Calculated density, minimum direct gap, mean nearest-neighbour distance and effective hole mass for crystals of three elements

The 10 crystals of three elements in this table are compared by density, minimum direct gap, mean nearest-neighbour distance and effective hole mass. The calculations used r2SCAN and were run in VASP 6.6.1.

| crystal | structure | density (g/cm³) | minimum direct gap (eV) | mean nearest-neighbour distance (Å) | hole mass (mₑ) |
|---|---|---|---|---|---|
| LiPbBr3 | cubic perovskite | 3.7 | 2.00 | 3.190 | 0.165 |
| ZrTiO4 | Pmmm | 4.8 | 2.28 | 2.009 | 2.214 |
| Nb8Ag2O21 | C2/m | 6.1 | 2.03 | 1.969 | 2.518 |
| MgCd2S3 | Imm2 | 3.9 | 2.24 | 2.478 | 0.523 |
| Cd7Te5Se2 | R3m | 5.6 | 0.72 | 2.760 | 0.244 |
| ZrSiO4 | P321 | 2.5 | 5.16 | 1.755 | 1.548 |
| PtSnS4 | P-4m2 | 5.5 | 1.83 | 2.447 | 0.983 |
| ThSiO4 | I4_1/amd | 6.7 | 5.69 | 1.761 | 1.282 |
| Ca2GeO4 | Pbam | 4.3 | 3.54 | 2.031 | 1.960 |
| Ga3InAs4 | P-43m | 5.4 | 0.54 | 2.488 | 0.087 |

As a rule, a larger minimum direct gap goes with a smaller mean nearest-neighbour distance, though not in every case. LiPbBr3 and Ga3InAs4 run against this tendency. Although the minimum direct gap of LiPbBr3 is larger, 2.00 eV as against 0.54 eV, its mean nearest-neighbour distance (3.190 Å) is larger than that of Ga3InAs4 (2.488 Å). Averaged over the 5 crystals that contain oxygen, the minimum direct gap is 3.74 eV, compared with 1.47 eV for the rest. The minimum direct gap hardly differs between LiPbBr3 and Nb8Ag2O21, 2.00 eV against 2.03 eV, whereas the mean nearest-neighbour distance differs clearly, 3.190 Å against 1.969 Å. The minimum direct gap ranges from 0.54 eV for Ga3InAs4 to 5.69 eV for ThSiO4.